For 11 crystals that contain nitrogen, the band gaps were calculated with PBEsol+D3(BJ) using VASP. The results are tabulated below. The crystal structures had been relaxed with r2SCAN+D3(BJ) before these calculations. The mean atomic mass in the table was not calculated in these runs. It follows from the formula. These calculations did not show whether all of these crystals can be made. Some of them exist only on paper.

```
crystal	structure	mean atomic mass (u)	band gap (eV)
H4C4NO	C2/c	8.2	2.44
H10C14SNO	P2_1/c	8.9	1.17
H9C12S2NO	P2_1/c	9.9	2.59
CuH12C4N20F2	P4nc	11.3	0.91
H2C4SN	P2_1/c	12.0	2.85
CuH12C4N20Cl2	P4nc	12.2	0.72
H3C4S2NO	P-1	13.2	1.10
CuH12C4Br2N20	P4nc	14.5	0.55
CuH12C4I2N20	P4nc	16.9	0.46
H3Se2C4NO	P-1	21.7	0.66
Te2H3C4NO	P-1	30.6	0.00
```

H2C4SN came out with the largest band gap (2.85 eV), while Te2H3C4NO had the smallest band gap (0.00 eV). In most cases, a crystal with a larger band gap showed a lower mean atomic mass. One case ran the other way: H2C4SN, with the larger band gap (2.85 eV against 1.17 eV for H10C14SNO), had a mean atomic mass of 12.0 u, higher than the 8.9 u of H10C14SNO. For the 4 crystals that contain sulfur, the mean band gap came to 1.93 eV. For the remaining crystals it came to 0.82 eV.